# Debye temperature, density, Young's modulus and Poisson's ratio for crystals of three elements

For 6 crystals of three elements, VASP 6.6.1 calculations at the PBE level give the Debye temperature, density, Young's modulus and Poisson's ratio shown below.

| crystal | structure | elastic Debye temperature (K) | density (g/cm³) | Young's modulus (GPa) | Poisson's ratio |
|---|---|---|---|---|---|
| Zr3HfN4 | Pm-3m | 598 | 8.8 | 378 | 0.2534 |
| Hf4CN | Cmmm | 371 | 12.9 | 258 | 0.2675 |
| CdPb3Se4 | Pm-3m | 198 | 7.6 | 65 | 0.2760 |
| CdPb2Se3 | P-3m1 | 179 | 7.6 | 53 | 0.3261 |
| Mg4HgTe5 | Imm2 | 172 | 4.5 | 34 | 0.3357 |
| TaNi2Si | P4mm | 279 | 10.5 | 111 | 0.4057 |

As Young's modulus rises, density mostly rises too. Compare Zr3HfN4 with Hf4CN. With 378 GPa, Zr3HfN4 has the higher Young's modulus (against 258 GPa), yet its density of 8.8 g/cm³ is lower than the 12.9 g/cm³ of Hf4CN.